Table: Young's modulus and elastic constant C33 of crystals of space group I-4

This table covers 12 crystals of space group I-4. It shows Young's modulus and elastic constant C33. These were computed with PET-OMAD-S, using UPET.

| crystal | Young's modulus (GPa) | C33 (GPa) |
|---|---|---|
| BPO4 | 131.87 | 153.8 |
| GaIn2BAs4 | 93.29 | 96.9 |
| Al2HgS4 | 57.01 | 57.5 |
| Ga2CdS4 | 56.82 | 56.6 |
| Cu2GeSnP4 | 56.20 | 107.1 |
| ZnAl2Te4 | 50.42 | 51.0 |
| AlAgSiTe4 | 48.49 | 54.2 |
| GaAgSnS4 | 45.53 | 53.0 |
| In2CdS4 | 42.17 | 45.0 |
| SnSiO4 | 37.65 | 35.7 |
| Tl2CdTe4 | 34.59 | 36.1 |
| ZrSnSe4 | 11.01 | 24.6 |

There is a tendency here. A higher elastic constant C33 mostly means a higher Young's modulus. The tendency does not hold for Cu2GeSnP4 and Al2HgS4. The elastic constant C33 is 107.1 GPa for Cu2GeSnP4 and 57.5 GPa for Al2HgS4. The Young's modulus is 56.20 GPa for Cu2GeSnP4 and 57.01 GPa for Al2HgS4, so lower for Cu2GeSnP4. Calculations of this kind leave one question open: can all these crystals be made? Some exist only on paper.